Calculated minimum direct gaps for crystals of space group R-3

For 9 crystals of space group R-3 the calculated minimum direct gaps are given below. The calculations used PBE0 and were run in VASP. Structural relaxation was done beforehand with PBE. The mean atomic masses were worked out from the formulas alone.

| crystal | mean atomic mass (u) | minimum direct gap (eV) |
|---|---|---|
| Li8TiO6 | 13 | 5.888 |
| Li8ZrO6 | 16 | 7.576 |
| Li8HfO6 | 22 | 7.958 |
| Li8PbO6 | 24 | 4.607 |
| MgTiO3 | 24 | 5.920 |
| MgSnO3 | 38 | 5.135 |
| CsBiF6 | 57 | 5.724 |
| La2AlBiO6 | 61 | 4.098 |
| La2TiPbO6 | 63 | 4.037 |

The largest minimum direct gap in the table belongs to Li8HfO6 (7.958 eV), the smallest to La2TiPbO6 (4.037 eV). Broadly, a larger minimum direct gap comes with a lower mean atomic mass in this table, although the pattern is not strict. The tendency does not hold for Li8HfO6 and Li8TiO6. Although Li8HfO6 has the larger minimum direct gap, 7.958 eV compared with 5.888 eV, its mean atomic mass of 22 u is higher than the 13 u of Li8TiO6. A further exception is CsBiF6 compared with Li8PbO6. Although CsBiF6 has a larger minimum direct gap (5.724 eV versus 4.607 eV), its mean atomic mass of 57 u is higher than the 24 u found for Li8PbO6. Down the group the minimum direct gap increases step by step: Li8TiO6 5.888 eV, Li8ZrO6 7.576 eV, Li8HfO6 7.958 eV. Among the 4 crystals that contain lithium, the mean minimum direct gap is 6.507 eV, compared with 4.983 eV for the remaining ones.